# Formation energy, longitudinal speed of sound and transverse speed of sound calculated for crystals of space group Ama2

Listed here are 9 crystals of space group Ama2 together with their formation energy, longitudinal speed of sound and transverse speed of sound, which were obtained from PET-MAD-S 1.6 calculations in UPET 0.3.1.

```
crystal,formation energy (eV/atom),longitudinal speed of sound (km/s),transverse speed of sound (km/s)
HfNbN2,-1.65,6.51,4.050
HfWN2,-1.10,6.24,3.846
Mg2AlAgS4,-1.28,5.54,2.630
Nb2VSn,-0.15,4.97,2.437
Ga2CdS4,-0.82,4.23,2.296
GaInCdS4,-0.83,3.88,2.113
Al2CuAgTe4,-0.38,3.65,1.774
Cu2HgGeTe4,-0.10,3.22,1.543
CuAg2AsSe4,-0.07,2.96,1.248
```

Across the table, the formation energy ranges from -1.65 eV/atom for HfNbN2 to -0.07 eV/atom for CuAg2AsSe4. In most cases, a higher formation energy goes together with a lower transverse speed of sound. This does not hold for Nb2VSn compared with GaInCdS4. With a higher formation energy, -0.15 eV/atom versus -0.83 eV/atom, Nb2VSn nonetheless has a higher transverse speed of sound, 2.437 km/s versus 2.113 km/s. The 3 crystals that contain copper have a mean formation energy of -0.18 eV/atom, compared with -0.97 eV/atom for the rest.